I ran HSE06 calculations in VASP for 10 crystals of space group P1. The table gives their mean nearest-neighbour distance and formation energy. The mean atomic mass is not a result of the calculations. It follows from the formula.

| crystal | mean nearest-neighbour distance (Å) | formation energy (eV/atom) | mean atomic mass (u) |
|---|---|---|---|
| Al3GaTe2Se2S2 | 2.37 | −0.864 | 63 |
| Al7GaP4N4 | 2.02 | −0.816 | 27 |
| GaIn3S6 | 2.34 | −0.669 | 61 |
| Al5Ga3P4N4 | 2.03 | −0.660 | 33 |
| Ga2TeSe2 | 2.43 | −0.601 | 85 |
| Al3Ga5P4N4 | 2.04 | −0.545 | 38 |
| Mg2AsP7 | 2.27 | −0.360 | 34 |
| Cd4Si3GeAs4P4 | 2.36 | −0.210 | 64 |
| Cd4SiGe3As4P4 | 2.39 | −0.171 | 70 |
| Zn4PC4N7 | 1.44 | −0.032 | 27 |

The mean nearest-neighbour distance ranges from 1.44 Å for Zn4PC4N7 to 2.43 Å for Ga2TeSe2. Crystals with a larger mean nearest-neighbour distance mostly have a higher mean atomic mass as well. It is a tendency, not a strict rule. Compare Al3GaTe2Se2S2 with Cd4Si3GeAs4P4. Al3GaTe2Se2S2 has the larger mean nearest-neighbour distance of the two, 2.37 Å against 2.36 Å. Its mean atomic mass is still lower, 63 u against 64 u.